# Calculated minimum direct gap and electron affinity for films with (10-10) faces

Listed below are 9 films with (10-10) faces together with their minimum direct gap and electron affinity. All values were obtained from r2SCAN calculations performed in GPAW. All calculations start from structures previously relaxed with PBE.

| crystal | crystal structure | film | minimum direct gap (eV) | electron affinity (eV) |
|---|---|---|---|---|
| SiGe(10-10) | wurtzite | 10.3 Å, H-capped | 1.068 | 3.5 |
| CuCl(10-10) | wurtzite | 16.6 Å | 1.181 | 4.1 |
| HgS(10-10) | wurtzite | 3.7 Å | 1.183 | 4.5 |
| CdTe(10-10) | wurtzite | 16.2 Å | 1.466 | 4.1 |
| GaP(10-10) | wurtzite | 10.1 Å | 1.830 | 3.8 |
| CsInI2(10-10) | P-3m1 | 4.5 Å | 2.529 | 2.7 |
| ZnS(10-10) | wurtzite | 10.0 Å | 2.726 | 3.6 |
| Si(10-10) | R-3 | 3.4 Å, H-capped | 2.972 | 2.6 |
| SiC(10-10) | wurtzite | 13.4 Å, H-capped | 3.394 | 2.1 |

The electron affinity and the minimum direct gap broadly move in opposite directions: where the electron affinity is larger, the minimum direct gap is usually smaller. The tendency does not hold for CdTe(10-10) and SiGe(10-10). Although the electron affinity of CdTe(10-10) is larger (4.1 eV compared with 3.5 eV), its minimum direct gap, 1.466 eV, is larger than that of SiGe(10-10), 1.068 eV. Within the table, the minimum direct gap is largest for SiC(10-10), at 3.394 eV, and smallest for SiGe(10-10), at 1.068 eV.